We ran WC calculations in SIESTA for 12 films with (11-20) faces. The table gives the resulting mean nearest-neighbour distance, minimum direct gap, surface energy and electron affinity for each of them.

<table>
<tr><th>crystal</th><th>crystal structure</th><th>film</th><th>mean nearest-neighbour distance (Å)</th><th>minimum direct gap (eV)</th><th>surface energy (J/m²)</th><th>electron affinity (eV)</th></tr>
<tr><td>Si7C(11-20)</td><td>P3m1</td><td>7.3 Å</td><td>2.16</td><td>0.5</td><td>0.927</td><td>4.4</td></tr>
<tr><td>In2PN(11-20)</td><td>P3m1</td><td>3.9 Å</td><td>2.18</td><td>1.9</td><td>0.503</td><td>3.7</td></tr>
<tr><td>CdZnS2(11-20)</td><td>R3m</td><td>6.0 Å</td><td>2.35</td><td>2.3</td><td>0.540</td><td>3.6</td></tr>
<tr><td>LaOF(11-20)</td><td>R-3m</td><td>6.0 Å</td><td>2.39</td><td>4.0</td><td>1.026</td><td>0.4</td></tr>
<tr><td>GaInAsP(11-20)</td><td>R3m</td><td>6.1 Å</td><td>2.46</td><td>0.6</td><td>0.648</td><td>4.7</td></tr>
<tr><td>CaHgI2F2(11-20)</td><td>R-3m</td><td>5.9 Å</td><td>2.46</td><td>2.1</td><td>0.290</td><td>3.7</td></tr>
<tr><td>In2SbAs(11-20)</td><td>R3m</td><td>8.9 Å</td><td>2.70</td><td>0.8</td><td>0.452</td><td>3.9</td></tr>
<tr><td>AgInTe2(11-20)</td><td>R3m</td><td>9.3 Å</td><td>2.76</td><td>0.7</td><td>0.224</td><td>4.4</td></tr>
<tr><td>SnPbTeS(11-20)</td><td>R3m</td><td>6.5 Å</td><td>2.76</td><td>0.6</td><td>0.495</td><td>4.1</td></tr>
<tr><td>BaAgAs(11-20)</td><td>P6_3/mmc</td><td>4.6 Å</td><td>2.79</td><td>1.0</td><td>0.860</td><td>2.2</td></tr>
<tr><td>K4NaCl5(11-20)</td><td>R-3m</td><td>8.8 Å</td><td>2.94</td><td>4.8</td><td>0.309</td><td>0.8</td></tr>
<tr><td>Bi(11-20)</td><td>R-3m</td><td>6.9 Å</td><td>2.95</td><td>0.3</td><td>0.516</td><td>4.2</td></tr>
</table>

As a rule, though not without exceptions, a crystal with a larger minimum direct gap in this table has a smaller electron affinity. An exception to this trend shows up with GaInAsP(11-20) and Bi(11-20). Although GaInAsP(11-20) has the larger minimum direct gap of the two (0.6 eV against 0.3 eV), its electron affinity is larger, at 4.7 eV against 4.2 eV.